# Calculated band gap and electron affinity of films with (111) faces

Below are the band gap and electron affinity of 13 films with (111) faces. All values come from calculations with HSE06 in VASP. Relaxation of the crystal structures had been done beforehand with PBEsol.

| crystal | crystal structure | film | band gap (eV) | electron affinity (eV) |
|---|---|---|---|---|
| CaF2(111) | fluorite | 15.7 Å | 8.592 | 1.075 |
| SrF2(111) | fluorite | 13.3 Å | 8.250 | 1.052 |
| Sr3Cl2F4(111) | – | 10 Å, Cl at the surface | 6.918 | 2.694 |
| Li2Se(111) | antifluorite | 10.3 Å | 4.017 | 1.195 |
| Cs2TiCl6(111) | Fm-3m | 17.6 Å | 3.694 | 3.853 |
| C(111) | diamond | 6.2 Å, H-capped | 3.651 | 0.822 |
| Cs2GeCl6(111) | Fm-3m | 17.7 Å | 3.634 | 3.904 |
| CeO2(111) | fluorite | 12.5 Å | 3.530 | 3.706 |
| Si3H(111) | – | 9 Å, H-capped, H at the surface | 1.789 | 3.437 |
| Si(111) | diamond | 12.6 Å, H-capped | 1.604 | 3.564 |
| Si3Br(111) | – | 9 Å, H-capped, Br at the surface | 1.568 | 4.231 |
| Ge3Cl(111) | – | 10 Å, H-capped, Cl at the surface | 0.995 | 5.321 |
| Ge3Br(111) | – | 10 Å, H-capped, Br at the surface | 0.961 | 4.899 |

Taken over the whole table, a smaller electron affinity is mostly found together with a larger band gap. Compare Sr3Cl2F4(111) and C(111). Although the band gap of Sr3Cl2F4(111) is larger (6.918 eV against 3.651 eV), its electron affinity (2.694 eV) is larger than the 0.822 eV of C(111). The band gap ranges from 0.961 eV for Ge3Br(111) to 8.592 eV for CaF2(111).